The 7 single layers in the table below are compared by their net spin moment per atom and band gap. Every entry is a calculated value, obtained with LDA as implemented in CP2K 2026.2.

| crystal | net moment per atom (μB) | band gap (eV) |
|---|---|---|
| Cr2IBr3Cl2 | 0.750 | 1.3 |
| MnBi2Te4 | 0.714 | 0.6 |
| GaFeBr2O2 | 0.000 | 0.5 |
| CrSBr | 1.000 | 0.4 |
| MnS2 | 0.910 | 0.0 |
| Cr3Se4 | 1.426 | 0.0 |
| Cr3S4 | 1.310 | 0.0 |

As a rule, though not without exceptions, the net spin moment per atom falls as the band gap rises. One departure from the rule concerns Cr2IBr3Cl2 and GaFeBr2O2. Although Cr2IBr3Cl2 has the larger band gap (1.3 eV, compared with 0.5 eV), its net spin moment per atom of 0.750 μB is larger than the 0.000 μB of GaFeBr2O2. For the 3 members of the table that contain bromine, the mean band gap comes to 0.7 eV. The other crystals reach a mean of 0.1 eV.